This file holds mean nearest-neighbour distance and lattice parameter c for 13 crystals with the wurtzite structure. The values come from vdW-DF-cx calculations run in VASP.

```
crystal  mean nearest-neighbour distance (Å)  c (Å)
SiSn                                   2.605   7.01
AlAs                                   2.464   6.61
MgTe                                   2.797   7.45
AlN                                    1.895   5.00
AlP                                    2.371   6.36
AlSb                                   2.674   7.19
MgS                                    2.451   6.44
CdS                                    2.536   6.76
BN                                     1.565   4.22
HfN                                    2.107   5.59
ZnO                                    1.978   5.24
ZnS                                    2.330   6.24
WN                                     1.999   6.46
```

MgTe has the largest mean nearest-neighbour distance in the table, 2.797 Å. BN has the smallest mean nearest-neighbour distance, 1.565 Å. As a rule of thumb, a larger mean nearest-neighbour distance comes with a larger lattice parameter c in this table. Some crystals do not follow it. AlP is an exception. Its mean nearest-neighbour distance is larger than that of WN (2.371 Å against 1.999 Å). Yet its lattice parameter c is smaller: 6.36 Å against 6.46 Å. In the series AlN 1.895 Å, AlP 2.371 Å, AlAs 2.464 Å, AlSb 2.674 Å, one element moves down its group. The mean nearest-neighbour distance rises at each step.